The 9 crystals of space group P4/nmm that contain nitrogen in the table were treated with PET-MAD-S 1.6 in UPET 0.3.1, and their formation energy, maximum zone-centre phonon frequency without LO shift, lattice parameter a and minimum optical phonon frequency are given as calculated.

| crystal | formation energy (eV/atom) | max. phonon at Γ, no LO shift (cm⁻¹) | a (Å) | min. optical phonon at Γ (cm⁻¹) |
|---|---|---|---|---|
| SrSiN2 | -1.11 | 947 | 3.641 | 151 |
| RuWN | -0.08 | 684 | 2.794 | 77 |
| AlMoN | -0.26 | 621 | 2.846 | 80 |
| TaNbN | -0.86 | 609 | 3.121 | 106 |
| HfTiN2 | -1.94 | 599 | 3.115 | 94 |
| ScInN2 | -1.07 | 594 | 3.235 | 118 |
| VAlN | -0.70 | 576 | 2.889 | 95 |
| TiWN | -0.38 | 554 | 3.010 | 77 |
| ScHfN2 | -2.12 | 529 | 3.187 | 110 |

Ordered by lattice parameter a, the crystals fall roughly into the reverse order of formation energy. SrSiN2 is an exception: its lattice parameter a is larger than that of ScHfN2 (3.641 Å against 3.187 Å), yet its formation energy is higher (-1.11 eV/atom against -2.12 eV/atom). The formation energy ranges from -2.12 eV/atom for ScHfN2 to -0.08 eV/atom for RuWN.